**Calculated volume per atom and band gap for crystals with the zinc-blende structure that contain tellurium**

Calculations with r2SCAN in the unnamed code give the volume per atom and band gap shown here. The set holds 10 crystals with the zinc-blende structure that contain tellurium. One column is different. The mean atomic mass comes from the formula, not from the calculations.

```
crystal  volume per atom (Å³)  band gap (eV)  mean atomic mass (u)
SnTe                    46.01           0.16                123.16
MgTe                    33.76           3.11                 75.95
BiTe                    46.54           0.00                168.29
OsTe                    25.15           0.00                158.91
ZnTe                    28.58           1.78                 96.49
BaTe                    59.97           2.94                132.47
BeTe                    22.63           2.38                 68.31
CdTe                    35.26           1.17                120.00
SrTe                    51.68           3.23                107.61
HgTe                    35.49           0.00                164.09
```

Consider the series ZnTe 1.78 eV, CdTe 1.17 eV, HgTe 0.00 eV. One element moves down a group, and the band gap decreases each time. Look at mean atomic mass and band gap side by side. A higher mean atomic mass usually comes with a smaller band gap. Take SrTe and BeTe. SrTe has the higher mean atomic mass, 107.61 u against 68.31 u. But its band gap is larger, 3.23 eV against 2.38 eV.